## Table of lattice parameter c, mean nearest-neighbour distance and lattice parameter b for a set of crystals of space group Amm2 that contain arsenic

Here are 7 crystals of space group Amm2 that contain arsenic with their lattice parameter c, mean nearest-neighbour distance and lattice parameter b. Every value was computed with PBEsol, and the runs were done in ABINIT.

| crystal | c (Å) | mean nearest-neighbour distance (Å) | b (Å) |
|---|---|---|---|
| Ga4AsP3 | 10.9899 | 2.37 | 7.774 |
| AlGa3AsP3 | 11.0079 | 2.37 | 7.787 |
| Al2Ga2AsP3 | 11.0182 | 2.37 | 7.800 |
| Al3GaAsP3 | 11.0352 | 2.38 | 7.808 |
| Al4AsP3 | 11.0500 | 2.38 | 7.816 |
| Al2GaInAs3P | 11.4233 | 2.46 | 8.108 |
| Al2GaInSbAs3 | 11.7654 | 2.50 | 8.348 |

The largest lattice parameter b belongs to Al2GaInSbAs3 and the smallest lattice parameter b to Ga4AsP3, with 8.348 Å and 7.774 Å respectively. Here the lattice parameter c and the lattice parameter b put the crystals in the same order from start to finish.